Below you'll find 21 crystals of space group P2_1/c with their minimum direct gaps. These are calculated values. The method was HSE06@PBE, run in GPAW. The geometries come from an earlier relaxation with r2SCAN. That is not the method behind the values here. Unlike the other columns, the mean atomic mass is fixed by the formula.

```
crystal    mean atomic mass (u)  minimum direct gap (eV)
AuTeI                    150.49                    1.618
HfSe2                    112.14                    1.823
SiPb2Se4                 108.34                    2.365
Bi2O3                     93.19                    3.544
Pb2O3                     92.48                    2.115
KSb                       80.43                    1.144
BaSnS2                    80.04                    2.451
SrBiO3                    68.92                    1.963
RbBSe3                    66.64                    2.652
Sn2O3                     57.08                    2.236
Ca2ZrSnS6                 48.25                    1.585
Sb2O5                     46.22                    1.853
HfSiO4                    45.10                    5.030
ZrO2                      41.07                    5.625
Ge2O3                     38.65                    2.900
Zn2SiSnO6                 37.35                    4.109
GeSe2O6                   36.29                    5.746
Na2Zn2O3                  32.11                    2.799
Y2Si2O7                   31.45                    6.843
NaHSeO4                   23.85                    5.804
Na3BN2                    17.97                    3.036
```

The minimum direct gap of Y2Si2O7 is the largest here, 6.843 eV. The minimum direct gap of KSb is the smallest, 1.144 eV. Minimum direct gap and mean atomic mass mostly move in opposite directions. Where the minimum direct gap is larger, the mean atomic mass is usually lower. Bi2O3 and Sb2O5 go against this. Bi2O3 has the larger minimum direct gap, 3.544 eV against 1.853 eV. Yet its mean atomic mass is higher, 93.19 u against 46.22 u.